The table below holds the product of resistivity and mean free path, Drude plasma energy and lattice parameter a of 15 crystals of the Cu3Au type, obtained from PBEsol calculations performed in VASP.

```
crystal,resistivity × mean free path (×10⁻¹⁶ Ω m²),Drude plasma energy (eV),a (Å)
K3Pb,25.7,2.573,5.63
BaBi3,13.0,6.200,5.06
YTl3,11.6,6.404,4.68
ScIn3,10.5,6.204,4.46
CaLi3,10.2,5.561,4.73
Ir3Si,8.4,5.117,3.79
Li3Si,8.1,6.913,3.91
Al3Ni,7.0,7.451,3.81
Al3Pb,5.9,11.236,4.36
NiTc3,5.3,7.652,3.74
NbW3,4.6,7.736,4.04
CoRh3,4.5,7.357,3.72
NiRu3,4.4,7.646,3.70
PtRu3,4.1,8.927,3.80
Pt3Ir,4.0,8.199,3.90
```

In most cases, the product of resistivity and mean free path is larger where the lattice parameter a is larger. NbW3 departs from this trend: its lattice parameter a of 4.04 Å exceeds the 3.79 Å of Ir3Si, yet its product of resistivity and mean free path of 4.6 ×10⁻¹⁶ Ω m² is smaller than the 8.4 ×10⁻¹⁶ Ω m² of Ir3Si. The comparison of Pt3Ir with NiTc3 shows the same kind of deviation, as Pt3Ir has a larger lattice parameter a, 3.90 Å compared with 3.74 Å, and nevertheless a smaller product of resistivity and mean free path, 4.0 ×10⁻¹⁶ Ω m² compared with 5.3 ×10⁻¹⁶ Ω m². The mean lattice parameter a is 3.75 Å among the 3 crystals that contain nickel and 4.34 Å among the others.